Computed electron affinity and minimum direct gap of selected films that contain silicon

We calculated the electron affinity and minimum direct gap of 13 films that contain silicon with SCAN, using VASP. The results are collected in the table. Before these calculations, all structures were relaxed with PBE.

<table>
<tr><th>crystal</th><th>crystal structure</th><th>film</th><th>electron affinity (eV)</th><th>minimum direct gap (eV)</th></tr>
<tr><td>TiPtSi(110)</td><td>half-Heusler</td><td>10.4 Å</td><td>4.19</td><td>0.19</td></tr>
<tr><td>SiC2(11-20)</td><td>P3m1</td><td>8.8 Å</td><td>4.88</td><td>0.30</td></tr>
<tr><td>Si2Sn(100)</td><td>C2/m</td><td>12.3 Å, H-capped</td><td>3.80</td><td>0.83</td></tr>
<tr><td>Si5Ge2C(100)</td><td>I-4</td><td>5.3 Å</td><td>4.34</td><td>0.90</td></tr>
<tr><td>SiGe(110)</td><td>zinc blende</td><td>11.9 Å, H-capped</td><td>3.43</td><td>1.28</td></tr>
<tr><td>SiC(11-20)</td><td>P-6m2</td><td>10.8 Å</td><td>4.41</td><td>1.29</td></tr>
<tr><td>SiGe2(100)</td><td>I-4m2</td><td>8.0 Å, H-capped</td><td>3.29</td><td>1.44</td></tr>
<tr><td>Si5Ge(100)</td><td>Imm2</td><td>5.8 Å, H-capped</td><td>3.31</td><td>1.73</td></tr>
<tr><td>SnSiO4(100)</td><td>P-42_1m</td><td>9.1 Å</td><td>5.48</td><td>2.29</td></tr>
<tr><td>Si3N4(0001)</td><td>P6_3/m</td><td>5.9 Å</td><td>3.87</td><td>2.55</td></tr>
<tr><td>SiGeO4(001)</td><td>P2_1/c</td><td>7.1 Å</td><td>4.03</td><td>3.57</td></tr>
<tr><td>Si2N2O(010)</td><td>Cmc2_1</td><td>11.1 Å</td><td>3.41</td><td>3.61</td></tr>
<tr><td>SiO2(0001)</td><td>P3_121</td><td>9.2 Å</td><td>4.62</td><td>4.17</td></tr>
</table>

We see no clear connection between the electron affinity and the minimum direct gap of these crystals. If we separate the 4 crystals that contain oxygen from the rest, their mean minimum direct gap is 3.41 eV, against 1.17 eV for the rest.